## A table of crystals of space group P-4m2 that contain sulfur with c-axis lattice thermal conductivity at 300 K, elastic constant C11 and Poisson's ratio

The c-axis lattice thermal conductivity at 300 K, elastic constant C11 and Poisson's ratio below are computed values. We got them with PBEsol in VASP, for 9 crystals of space group P-4m2 that contain sulfur.

| crystal | c-axis lattice thermal conductivity at 300 K (W/(m K)) | C11 (GPa) | Poisson's ratio |
|---|---|---|---|
| Zn2TeS | 10.7 | 109 | 0.30 |
| MgZnS2 | 14.2 | 110 | 0.34 |
| CdZnS2 | 13.7 | 108 | 0.34 |
| ZnHgS2 | 2.2 | 106 | 0.35 |
| Cd2TeS | 3.8 | 77 | 0.36 |
| Mg3HgS4 | 1.3 | 89 | 0.37 |
| Cd2SeS | 9.0 | 84 | 0.37 |
| Cd3HgS4 | 1.6 | 91 | 0.37 |
| CdHgS2 | 1.5 | 90 | 0.38 |

Put the Poisson's ratio next to the c-axis lattice thermal conductivity at 300 K. Mostly, when one goes up, the other goes down. But look at Cd2SeS and ZnHgS2. Cd2SeS has the higher Poisson's ratio, 0.37 against 0.35. Yet its c-axis lattice thermal conductivity at 300 K is higher: 9.0 W/(m K) against 2.2 W/(m K). The Poisson's ratio runs from 0.30 for Zn2TeS up to 0.38 for CdHgS2. Mean Poisson's ratio: 0.33 for the 4 crystals that contain zinc, 0.37 for the others.